**Surface energy and mean nearest-neighbour distance across films with (010) faces, computed values**

The table below lists the surface energy and mean nearest-neighbour distance of 8 films with (010) faces, all calculated with PET-OMat-S in UPET 0.3.1.

| crystal | crystal structure | film | surface energy (J/m²) | mean nearest-neighbour distance (Å) |
|---|---|---|---|---|
| Al2SbAs(010) | Cm | 5.3 Å | 0.190 | 2.67 |
| AlCuAg(010) | Imm2 | 7.9 Å | 1.278 | 2.58 |
| NiCu2(010) | Immm | 9.0 Å | 1.912 | 2.49 |
| PtSi(010) | Pnma | 9.1 Å | 1.391 | 2.40 |
| TaNbN2(010) | Pmc2_1 | 11.5 Å | 0.964 | 2.04 |
| ZrHfO4(010) | Pc | 5.0 Å | 1.464 | 2.01 |
| AlIn2N3(010) | Imm2 | 15.2 Å | 1.482 | 1.99 |
| YTaO4(010) | P2/c | 16.3 Å | 0.597 | 1.98 |

Al2SbAs(010) has the largest mean nearest-neighbour distance in the table, at 2.67 Å, and YTaO4(010) has the smallest mean nearest-neighbour distance, at 1.98 Å. We looked for a trend between the surface energy and the mean nearest-neighbour distance here and found none worth stating.